Using PBE in VASP 6.6.1, we calculated the elastic constant C33 and density of states near the Fermi level of 8 crystals of three elements, and the results are listed below.

| crystal | C33 (GPa) | DOS within 0.2 eV of the Fermi level (states/eV per atom) |
|---|---|---|
| ZrVN2 (P4/mmm) | 510.37 | 0.73 |
| Fe2NiRu (P4/mmm) | 127.35 | 1.70 |
| SiSnC2 (R3m) | 382.92 | 0.10 |
| HfWTe8 (P422) | 81.10 | 0.31 |
| NiRuSi4 (P4/mmm) | 204.49 | 0.35 |
| Hf3BC2 (I4/mmm) | 466.66 | 0.27 |
| ZrRuC (P-62m) | 380.68 | 0.51 |
| AlFe2Co (P4/mmm) | 244.58 | 0.85 |

At the top end of the elastic constant C33 range sits ZrVN2 with 510.37 GPa, and at the bottom end sits HfWTe8 with 81.10 GPa. No clear pattern connects elastic constant C33 with density of states near the Fermi level across the table. Splitting the table, the 3 entries that contain carbon come out at a mean elastic constant C33 of 410.09 GPa, compared with 233.58 GPa for the remainder.